Calculations with PET-OMAD-S+D3(BJ) in UPET gave the mean nearest-neighbour distance, lattice parameter c and formation energy of 6 crystals of space group Pmc2_1 that contain nitrogen, which are listed in the table. No calculation was needed for the mean atomic mass, which followed from the formula.

```
crystal,mean atomic mass (u),mean nearest-neighbour distance (Å),c (Å),formation energy (eV/atom)
AlBN2,16.45,1.65,4.5321,-1.25
ScGaN2,35.67,1.96,5.0331,-1.22
GaAlN2,31.18,1.89,5.0676,-1.12
YGaN2,46.66,2.01,5.1349,-1.11
InAlN2,42.45,1.95,5.3493,-0.79
GaInN2,53.14,1.99,5.4248,-0.35
```

No crystal broke the pattern: the order by formation energy was the same as the order by lattice parameter c. At the two ends of the range of lattice parameter c stood GaInN2 with 5.4248 Å and AlBN2 with 4.5321 Å.